# Crystals of four elements: formation energy and band gap

The formation energy and band gap of 18 crystals of four elements were calculated with PBEsol in ABINIT and are gathered in the table that follows. Unlike the other columns, the mean atomic mass comes from the formula alone and not from the calculations.

| crystal | structure | mean atomic mass (u) | formation energy (eV/atom) | band gap (eV) |
|---|---|---|---|---|
| SiGeSn2O8 | Pmmm | 38.8 | -1.819 | 1.105 |
| Na2NbBiO6 | R-3 | 44.4 | -1.820 | 1.088 |
| CsRbTiF6 | P3m1 | 42.2 | -3.341 | 5.083 |
| Al2Ga2SbAs3 | Amm2 | 67.5 | -0.281 | 0.305 |
| Al2Ga2InP5 | Imm2 | 46.3 | -0.421 | 1.324 |
| CdSnTeSe | P3m1 | 109.4 | -0.310 | 0.000 |
| Na2ScInO4 | P-3m1 | 33.7 | -2.040 | 1.294 |
| Si3Ge2PbC2 | P3m1 | 57.6 | 0.197 | 0.000 |
| K3Cr2CuO8 | P-3m1 | 29.5 | -1.844 | 1.157 |
| Cd3HgSeS3 | P3m1 | 89.1 | -0.504 | 0.263 |
| ZrHfTi2N4 | Cm | 52.7 | -1.927 | 0.000 |
| GaInBP3 | P3m1 | 48.0 | -0.023 | 0.198 |
| NaNb2AgO6 | R3 | 41.3 | -2.225 | 1.936 |
| GaIn3SbP3 | Pmm2 | 78.6 | -0.164 | 0.000 |
| BaSr2Ti3O9 | P-3m1 | 40.0 | -3.249 | 1.842 |
| SrZrAg2Sn2 | R3m | 105.3 | -0.347 | 0.000 |
| Ga3InAs2N2 | Pm | 62.7 | -0.139 | 0.000 |
| Ca12AsP3N4 | Pm | 35.2 | -1.153 | 1.072 |

There is a broad tendency for the formation energy to move opposite to the band gap, so that a larger band gap mostly comes with a lower formation energy. Not every pair follows it, however. For Al2Ga2InP5 the band gap is 1.324 eV and for ZrHfTi2N4 it is 0.000 eV, so Al2Ga2InP5 has the larger band gap, but its formation energy of -0.421 eV/atom is higher than the -1.927 eV/atom found for ZrHfTi2N4.